**Table of calculated volumes per atom: crystals that contain indium**

This memo collects calculated volumes per atom for 16 crystals that contain indium. The calculations were run with LDA in VASP. The mean atomic mass column follows from the chemical formula and does not depend on the calculations.

| crystal | volume per atom (Å³) | mean atomic mass (u) |
|---|---|---|
| InTe (P-6m2) | 33.7 | 121 |
| In4Bi3Sb (I4mm) | 28.3 | 151 |
| In5Bi3 (I4/mcm) | 27.1 | 150 |
| InSb (P4/nmm) | 27.0 | 118 |
| LaIn2 (P6_3/mmc) | 26.2 | 123 |
| AlIn3As4 (P3m1) | 26.2 | 84 |
| AlIn3As4 (Amm2) | 26.1 | 84 |
| AlIn2As3 (P3m1) | 25.7 | 80 |
| In3AsP2 (I-4m2) | 25.7 | 80 |
| InBSb2 (R3m) | 25.0 | 92 |
| Ga7InAs8 (P3m1) | 22.7 | 75 |
| In2CuAsS2 (I-4m2) | 22.5 | 72 |
| Ga5InP4 (R3m) | 20.8 | 59 |
| YInCdO4 (R3m) | 14.6 | 54 |
| Y3InN4 (Cmmm) | 13.6 | 55 |
| TiInO3 (R3c) | 11.0 | 42 |

The largest volume per atom in the table belongs to InTe (33.7 Å³), and the smallest belongs to TiInO3 (11.0 Å³). In most cases, a higher mean atomic mass goes together with a larger volume per atom. Comparing In5Bi3 with InTe shows an exception. The mean atomic mass of In5Bi3 is higher (150 u against 121 u), while its volume per atom is smaller (27.1 Å³ against 33.7 Å³).

LDA usually gives volumes slightly smaller than measured, and so densities slightly too high.